## Band gap and mean nearest-neighbour distance in a set of crystals that contain zirconium

The band gap and mean nearest-neighbour distance shown for the following 6 crystals that contain zirconium were obtained by calculation, with r2SCAN+D3(BJ) as the method and GPAW as the code.

```
crystal    structure  band gap (eV)  mean nearest-neighbour distance (Å)
ZrSnS4          P3m1           1.34                                2.564
ZrSeS2            Pm           1.15                                2.391
ZrSnSe2S2       P3m1           0.88                                2.614
Zr3TeSe5        P3m1           0.00                                2.709
ZrSnTe4        P-3m1           0.00                                2.919
ZrTe2      CdI2 type           0.00                                2.897
```

As a rule, the band gap is smaller where the mean nearest-neighbour distance is larger, though the trend is not strict. For ZrSnS4 and ZrSeS2, the relation is reversed. The mean nearest-neighbour distance of ZrSnS4 is larger (2.564 Å against 2.391 Å), but its band gap is larger (1.34 eV against 1.15 eV). On average, the band gap is 1.12 eV for the 3 crystals that contain sulfur, and 0.00 eV for the rest.